# Mean nearest-neighbour distance, density and net spin moment per atom of crystals that contain manganese

Here are 8 crystals that contain manganese, each with its mean nearest-neighbour distance, density and net spin moment per atom. The numbers come from calculations with SCAN+rVV10, run in VASP.

| crystal | structure | mean nearest-neighbour distance (Å) | density (g/cm³) | net moment per atom (μB) |
|---|---|---|---|---|
| MnO | wurtzite | 2.0558 | 4.4 | 2.50 |
| MnAu3 | Cu3Au type | 2.8577 | 16.2 | 1.16 |
| MnPt3 | Cu3Au type | 2.7281 | 18.5 | 1.13 |
| MnAg3 | Cu3Au type | 2.8628 | 9.5 | 1.11 |
| MnCu3 | Cu3Au type | 2.5839 | 8.4 | 1.06 |
| SrMnTeO6 | P312 | 1.9704 | 5.1 | 0.33 |
| SrMnSO6 | P312 | 1.7815 | 4.3 | 0.33 |
| SrMnWO6 | P312 | 1.9643 | 5.9 | 0.33 |

As a rule, the density is higher where the mean nearest-neighbour distance is larger. Compare MnO with SrMnWO6. The mean nearest-neighbour distance is 2.0558 Å for MnO and 1.9643 Å for SrMnWO6. The density is 4.4 g/cm³ for MnO and 5.9 g/cm³ for SrMnWO6. So MnO has the larger mean nearest-neighbour distance but the lower density. Moving one element down its group yields the series MnCu3 2.5839 Å, MnAg3 2.8628 Å, MnAu3 2.8577 Å. The mean nearest-neighbour distance changes direction somewhere along it.